# Values of elastic constant C33 and mean nearest-neighbour distance in crystals that contain zinc

For 13 crystals that contain zinc, the elastic constant C33 and mean nearest-neighbour distance given below were calculated with SevenNet-0 using SevenNet 0.13.0.

```
crystal,structure,C33 (GPa),mean nearest-neighbour distance (Å)
ZnAlPb,P4mm,58.61,2.73
Mg2ZnCd2Te5,R3m,58.77,2.79
ZnPbTe2,R-3m,62.98,3.01
ZnSn2Te3,P-3m1,65.74,3.06
ZnBe2Cd2Te5,R3m,73.98,2.58
ZnPtSe2,P-3m1,133.52,2.64
ZnCuO2,P-4m2,144.35,1.99
Mg4Zn3NiO8,P3m1,155.44,1.99
ZnSnO3,R3c,223.73,2.04
ZnPtSi2,P-3m1,223.83,2.48
Zn2AlIn3O8,R-3m,239.57,2.03
Zn3BN3,P4/mmm,274.06,1.77
Zn2Al2CdO6,R3m,283.46,1.96
```

Of all entries, the largest mean nearest-neighbour distance belongs to ZnSn2Te3 (3.06 Å) and the smallest mean nearest-neighbour distance to Zn3BN3 (1.77 Å). As the elastic constant C33 increases, the mean nearest-neighbour distance tends to decrease. One departure from the trend concerns ZnSn2Te3 and ZnAlPb. The elastic constant C33 is 65.74 GPa for ZnSn2Te3 and 58.61 GPa for ZnAlPb, while the mean nearest-neighbour distance is 3.06 Å and 2.73 Å respectively, so the mean nearest-neighbour distance of ZnSn2Te3 is larger.